### Calculated electron affinity and minimum direct gap, films with (10-10) faces

Below are 10 films with (10-10) faces with their electron affinity and minimum direct gap. All values are calculated: HSE06@PBE, run in GPAW. Before computing the values, I relaxed the structures with PBEsol.

| crystal | crystal structure | film | electron affinity (eV) | minimum direct gap (eV) |
|---|---|---|---|---|
| BeO(10-10) | wurtzite | 11.7 Å | 1.08 | 7.4 |
| GeC(10-10) | wurtzite | 11.2 Å, H-capped | 1.38 | 3.5 |
| CaLiP(10-10) | P-62m | 12.0 Å | 1.72 | 1.6 |
| MgTe(10-10) | wurtzite | 15.8 Å | 3.09 | 3.2 |
| AgCl(10-10) | wurtzite | 3.6 Å | 3.34 | 3.3 |
| ZnSe(10-10) | wurtzite | 10.4 Å | 3.58 | 2.7 |
| AlP(10-10) | wurtzite | 10.0 Å | 3.60 | 2.7 |
| GaSb(10-10) | wurtzite | 14.9 Å | 3.77 | 1.2 |
| CdS(10-10) | wurtzite | 7.1 Å | 4.04 | 2.5 |
| GaInS3(10-10) | R32 | 7.4 Å | 4.58 | 2.4 |

GaInS3(10-10) has the largest electron affinity in the table, 4.58 eV. BeO(10-10) has the smallest, 1.08 eV. A larger electron affinity tends to go with a smaller minimum direct gap, though not in every case. Compare AlP(10-10) and CaLiP(10-10). The electron affinity of AlP(10-10) is larger (3.60 eV against 1.72 eV), but its minimum direct gap, 2.7 eV, is larger than that of CaLiP(10-10), 1.6 eV. I see one more departure in GaInS3(10-10) and GaSb(10-10). Although GaInS3(10-10) has the larger electron affinity at 4.58 eV (GaSb(10-10): 3.77 eV), the minimum direct gap of GaInS3(10-10) is larger, at 2.4 eV compared with 1.2 eV for GaSb(10-10).